This table gives the bulk modulus and longitudinal speed of sound of 12 crystals that contain niobium. The figures were calculated, using PBEsol within VASP.

```
crystal	bulk modulus (GPa)	longitudinal speed of sound (km/s)
NbAl2 (P6/mmm)	139.60	6.64
NbMnO4 (Cmmm)	143.24	6.81
NbV3Fe4Sb4 (P-43m)	179.16	5.68
CsLiNb2O6 (P4/mmm)	186.14	7.71
TaNb3 (Fm-3m)	189.64	4.77
NbAlNi2 (Heusler)	199.03	6.02
Nb3V3CoRh (R3)	218.58	6.36
TaNbMo2 (P2/m)	238.06	5.40
TaNbW2 (F-43m)	259.25	4.76
NbCo3 (Cu3Au type)	262.07	6.86
Ta4NbC5 (P-6m2)	306.16	6.17
Nb2Mo3N5 (P-6m2)	360.66	8.42
```

Knowing the bulk modulus of a crystal here tells us little about its longitudinal speed of sound.